The table below gives calculated density and lattice parameter a for 20 crystals with the Heusler structure, obtained with SCAN as implemented in VASP. Please note that the mean atomic mass is fixed by the formula alone and is not one of the calculated quantities.

```
crystal  density (g/cm³)  a (Å)  mean atomic mass (u)
LiCo2Ge             7.82  5.515                    49
AlGaCo2             7.96  5.636                    54
Ni2SiGe             7.81  5.704                    55
LiAl2Ni             4.02  5.823                    30
NbGaFe2             8.98  5.876                    69
AlGaRu2             9.45  5.945                    75
Ni2RuSn            10.57  5.962                    84
LiAl2Rh             5.12  5.966                    41
Al2NiAg             6.76  6.006                    55
LiGa2Pt            10.34  6.031                    85
ZrGaNi2             8.40  6.038                    70
Ti2MnOs            10.28  6.039                    85
ZrAlNi2             7.03  6.060                    59
Ni2AgSn            10.11  6.091                    86
ZrNi2Sn             8.97  6.236                    82
InNi2Sb             9.38  6.305                    88
Li2MgPb             5.33  6.735                    61
Li2NdIn             5.34  6.976                    68
MgSc2Tl             5.96  7.082                    80
Li2LaIn             4.99  7.090                    67
```

Of the crystals listed, LiAl2Ni has the lowest density (4.02 g/cm³) and Ni2RuSn the highest (10.57 g/cm³). As a rule, though not without exception, a higher density is accompanied by a higher mean atomic mass in this set. The trend does not hold for LiCo2Ge and Li2LaIn. Although LiCo2Ge has the higher density of the two (7.82 g/cm³ versus 4.99 g/cm³), its mean atomic mass of 49 u is lower than that of Li2LaIn (67 u). Although the atoms of Li2LaIn are heavier than those of LiCo2Ge, each occupies more space (22.27 Å³ against 10.48 Å³), and this is why Li2LaIn has the lower density. Taking only the 3 crystals that contain tin, the mean density comes to 9.88 g/cm³. The other crystals give a mean of 7.35 g/cm³.